## Effective electron mass and minimum direct gap across a set of crystals that contain fluorine

The table below gives the effective electron mass and minimum direct gap of 6 crystals that contain fluorine, calculated with r2SCAN in the unnamed code.

```
crystal  structure  electron mass (mₑ)  minimum direct gap (eV)
Li2SnF6       P321               0.775                     6.48
Li2PbF6       P321               0.960                     4.15
CaF2      fluorite               0.562                     8.29
SrCaF4      P4/mmm               0.566                     7.63
Li2GeF6       P321               0.806                     7.55
Li2SiF6       P321               0.657                     9.58
```

The largest effective electron mass in the table belongs to Li2PbF6, at 0.960 mₑ, and the smallest to CaF2, at 0.562 mₑ. As a rule, the crystals with a larger minimum direct gap have a smaller effective electron mass, though the rule is not strict. The tendency does not hold everywhere. Take Li2GeF6 and Li2SnF6: Li2GeF6 has the larger minimum direct gap, 7.55 eV against 6.48 eV, but its effective electron mass of 0.806 mₑ is larger than the 0.775 mₑ of Li2SnF6. SrCaF4 and Li2GeF6 have nearly the same minimum direct gap, 7.63 eV and 7.55 eV, but clearly different effective electron masses: 0.566 mₑ and 0.806 mₑ. Going down a group in Li2SiF6 0.657 mₑ, Li2GeF6 0.806 mₑ, Li2SnF6 0.775 mₑ, Li2PbF6 0.960 mₑ does not give a steady trend in the effective electron mass.